### Table of density, Poisson's ratio and volume per atom for crystals that contain copper

For 9 crystals that contain copper, the density, Poisson's ratio and volume per atom were calculated with PBEsol using Quantum ESPRESSO. The results are collected in the following table.

| crystal | structure | density (g/cm³) | Poisson's ratio | volume per atom (Å³) |
|---|---|---|---|---|
| CuRu2 | CdI2 type | 11.35 | 0.297 | 12.95 |
| ScCu2 | I4/mmm | 6.58 | 0.317 | 14.47 |
| CuO | zinc blende | 5.98 | 0.450 | 11.04 |
| Sc4Cu3Ag | Im-3m | 5.76 | 0.320 | 17.23 |
| ScInCu2O4 | R-3m | 5.60 | 0.368 | 13.00 |
| ScCu | CsCl type | 5.49 | 0.309 | 16.42 |
| CuCl | rock salt | 5.28 | 0.433 | 15.58 |
| Li2CuGe | F-43m | 4.90 | 0.216 | 12.73 |
| Cu2HgCl4 | I-42m | 4.78 | 0.394 | 23.28 |

For the crystals considered here, the volume per atom and the Poisson's ratio vary largely independently of each other. Among the entries, CuO has the highest Poisson's ratio, at 0.450, and Li2CuGe has the lowest Poisson's ratio, at 0.216.